Calculated band gap and ionisation energy of films with (010) faces

The table lists the band gap and ionisation energy of 8 films with (010) faces, calculated with r2SCAN in VASP. The structures used here come from an earlier relaxation with PBE.

```
crystal	crystal structure	film	band gap (eV)	ionisation energy (eV)
Si2Ge(010)	Imm2	17.7 Å, H-capped	1.0	4.68
Zn2Hg3Te4Se(010)	Cm	9.0 Å	1.2	5.37
Al3AsP2(010)	Imm2	11.8 Å	1.4	5.74
Ta2O5(010)	Cmmm	13.1 Å	1.3	5.90
ZrHfO4(010)	P2_1/m	7.2 Å	4.1	6.23
AlH3(010)	Pnnm	11.1 Å	3.4	6.55
Sc2Se3(010)	Pnma	3.8 Å	2.4	6.55
NaNO2(010)	Imm2	11.0 Å	2.4	6.60
```

Across the table, band gap and ionisation energy largely rise together. The trend does not hold for ZrHfO4(010) compared with NaNO2(010). With a band gap of 4.1 eV against 2.4 eV, ZrHfO4(010) still has the lower ionisation energy, 6.23 eV against 6.60 eV. NaNO2(010) has the highest ionisation energy in the table (6.60 eV), and Si2Ge(010) has the lowest ionisation energy (4.68 eV).